Table 1 gives calculated values of maximum atomic spin moments for 7 crystals that contain iron. The calculations used LDA and were run in SIESTA 5.4.2. The atomic positions and cell shapes had been optimised with PBEsol in advance. The mean atomic mass is included for reference. It is obtained from the formula rather than computed.

```
crystal      structure  max. spin moment of an atom (μB)  mean atomic mass (u)
FeCo3Si4            R3                              0.28                    43
FeGe            P6/mmm                              1.25                    64
Mn3Fe3Sn2        P-6m2                              1.89                    71
Fe3Co4Ni5         P2/m                              2.65                    58
GaFeCo2        Heusler                              2.72                    61
MnFeNiPt           R3m                              2.99                    91
MnFe2Pd5Pt2       P4mm                              3.77                   109
```

The maximum atomic spin moment ranges from 0.28 μB for FeCo3Si4 to 3.77 μB for MnFe2Pd5Pt2. The data show a tendency for the maximum atomic spin moment and the mean atomic mass to move together. A crystal with a larger maximum atomic spin moment mostly has a higher mean atomic mass.

Fe3Co4Ni5 runs against this tendency when compared with FeGe. Its maximum atomic spin moment is larger, with 2.65 μB as opposed to 1.25 μB. Its mean atomic mass, however, is lower, with 58 u as opposed to 64 u. The 3 crystals that contain manganese have a mean maximum atomic spin moment of 2.88 μB. The remaining crystals average 1.73 μB.